Below are calculated values of the band gaps for 12 crystals of space group I4_1md. The method throughout was LAK, run in VASP 6.6.1. The geometries used here come from an earlier relaxation with PBEsol. Unlike the other columns, the mean atomic mass is not a computed quantity but follows from the formula.

```
crystal  mean atomic mass (u)  band gap (eV)
NbAs                    83.91          0.000
TaVO4                   49.31          0.557
SnSiO4                  35.13          3.453
BaInAs                 109.02          0.000
NbVO4                   34.64          0.444
NbN                     53.46          0.648
BaInBi                 153.71          0.000
NbP                     61.94          0.000
NbNO                    40.97          1.583
WSnO4                   61.09          0.000
HfTiO4                  48.39          2.927
TaAlO4                  45.32          3.404
```

Mean atomic mass hardly separates SnSiO4 from NbVO4 (35.13 u and 34.64 u), whereas band gap does so clearly (3.453 eV and 0.444 eV). Taken across the table, the crystals with the higher mean atomic mass mostly show the smaller band gap. It does not hold for HfTiO4 against NbVO4: mean atomic mass 48.39 u against 34.64 u, but band gap 2.927 eV against 0.444 eV, so the band gap of HfTiO4 is larger. Splitting the table, the 7 crystals that contain oxygen average 1.767 eV in band gap, and the rest average 0.130 eV.